# Computed maximum gap near the Fermi level, maximum shift of a host atom and outward shift of the neighbours of point defects in crystals that contain tin

The table lists maximum gap near the Fermi level, maximum shift of a host atom and outward shift of the neighbours for 7 point defects in crystals that contain tin. I calculated all values with PBEsol in the unnamed plane-wave code.

| crystal | crystal structure | defect | max. gap near the Fermi level (eV) | max. shift of a host atom (Å) | mean outward shift of neighbours (Å) |
|---|---|---|---|---|---|
| SnC | P6_3mc | C vacancy (site 4 of 4), cell of 47 atoms | 0.290 | 0.11 | −0.101 |
| CdSnO3 | R3c | Sn-on-Cd antisite, cell of 40 atoms | 0.483 | 0.15 | −0.140 |
| SnO2 | Pbca | O vacancy (site 2 of 2), cell of 47 atoms | 0.505 | 0.17 | −0.027 |
| Sn3N4 | P31c | N vacancy (site 3 of 4), cell of 27 atoms | 0.952 | 0.11 | −0.107 |
| PtSnTeSe2S | – | Se-on-Pt antisite, sheet, cell of 36 atoms | 1.026 | 0.20 | 0.150 |
| SnSiO4 | Pc | O vacancy (site 2 of 4), cell of 23 atoms | 2.254 | 0.79 | −0.231 |
| Al2Ga2SnO8 | C2/m | Ga vacancy, cell of 38 atoms | 2.747 | 0.33 | 0.174 |

A larger maximum shift of a host atom tends to go with a larger maximum gap near the Fermi level, though not in every case. The Sn-on-Cd antisite in CdSnO3 and the N vacancy in Sn3N4 go against this. The Sn-on-Cd antisite in CdSnO3 has the larger maximum shift of a host atom (0.15 Å against 0.11 Å), yet its maximum gap near the Fermi level is smaller: 0.483 eV against 0.952 eV. The Ga vacancy in Al2Ga2SnO8 has the largest maximum gap near the Fermi level in the table, 2.747 eV. The C vacancy in SnC has the smallest, 0.290 eV.